For this sheet I ran WC calculations in GPAW 26.7.0 on 13 crystals of space group R-3m. The table gives the resulting density and band gap.

| crystal | density (g/cm³) | band gap (eV) |
|---|---|---|
| LuAgS2 | 7.272 | 1.86 |
| YInN2 | 7.208 | 1.68 |
| InAlN2 | 6.753 | 1.93 |
| GaAlN2 | 5.769 | 2.17 |
| RbBiS2 | 5.308 | 1.28 |
| MgZnO2 | 5.293 | 2.59 |
| RbLaS2 | 4.027 | 2.51 |
| NaScO2 | 3.573 | 4.03 |
| AlSi2 | 2.649 | 0.00 |
| MgAl3Si8 | 2.567 | 0.00 |
| MgSi2 | 2.334 | 0.00 |
| NaN3 | 1.847 | 4.07 |
| Li4NCl | 1.686 | 1.67 |

In this table I find no clear relation between the density and the band gap. Among these crystals, the density of LuAgS2 is highest, at 7.272 g/cm³, while that of Li4NCl is lowest, at 1.686 g/cm³.

The band gaps here come from WC, which usually gives smaller values than measurement.